**Crystals of two elements: computed band gaps**

Calculations with MVS, carried out in VASP 6.6.1, give the band gaps of the 10 crystals of two elements listed below. Structural relaxation had already been done with r2SCAN+D3(BJ), and the calculations use those structures. The mean atomic mass in the table is not a result of the calculations but follows from the formula.

```
crystal    structure  band gap (eV)  mean atomic mass (u)
CO2             Pnma           7.93                  14.7
HC              Pbca           4.98                   6.5
BeSe        wurtzite           3.96                  44.0
BeSe           P-3m1           3.87                  44.0
BeSe     zinc blende           3.47                  44.0
CS2             Pnma           3.35                  25.4
Se2C            Pnma           2.57                  56.7
Te2C            Pnma           1.06                  89.1
TiS2       CdI2 type           0.20                  37.3
SnO           P4/nmm           0.00                  67.4
```

The band gap spans from 0.00 eV for SnO up to 7.93 eV for CO2. A tendency can be seen for the band gap to be smaller in crystals whose mean atomic mass is higher. Against this trend, BeSe (wurtzite) has a higher mean atomic mass than CS2 (44.0 u and 25.4 u), but a band gap that is larger, 3.96 eV as opposed to 3.35 eV. In the comparison of BeSe (P-3m1) with TiS2, the tendency is broken once more. Here BeSe (P-3m1) has the higher mean atomic mass of the two, at 44.0 u against 37.3 u, whereas its band gap of 3.87 eV is larger than the 0.20 eV of TiS2.